A table of crystals that contain oxygen with their maximum atomic spin moments

Let us work through a set of 19 crystals that contain oxygen. Their maximum atomic spin moments were calculated with the unnamed code at the HSE03 level and are listed below. A relaxation with PBE provided the crystal structures for these calculations. Unlike the other columns, the mean atomic mass was not calculated with the method above but worked out from the formula.

```
crystal            mean atomic mass (u)  max. spin moment of an atom (μB)
Li2MgMn3O8 (R-3m)                    24                             2.691
Na2MgMn3O8 (R-3m)                    26                             2.732
V6O13 (C2/m)                         27                             0.815
TiVO4 (Cm)                           27                             0.798
NaMnO2 (C2/m)                        27                             3.297
Sc2AlRuO6 (I4/m)                     31                             0.591
TiNbO4 (I-4m2)                       34                             0.478
MnO (R-3m)                           35                             4.252
FeO (rock salt)                      36                             3.616
LiLaVO4 (P4/nmm)                     37                             0.740
CoO (R-3m)                           37                             2.583
YVO3 (Pnma)                          38                             1.535
HfV2MoO8 (P2)                        42                             1.452
VWO5 (Pmn2_1)                        45                             0.678
LaGdV2O6 (P4/mmm)                    49                             7.016
TaCo2O4 (Imma)                       52                             2.461
Hf2TiNbO8 (C2/m)                     52                             0.666
AlRuBi2O6 (I4/m)                     64                             0.653
EuGd2O3 (Imm2)                       86                             6.816
```

The maximum atomic spin moment ranges from 0.478 μB for TiNbO4 up to 7.016 μB for LaGdV2O6. Plotting mean atomic mass against maximum atomic spin moment for this table would show a scatter without a clear trend. Splitting the table helps here. The 3 crystals that contain titanium average 0.647 μB in maximum atomic spin moment, while the rest average 2.620 μB.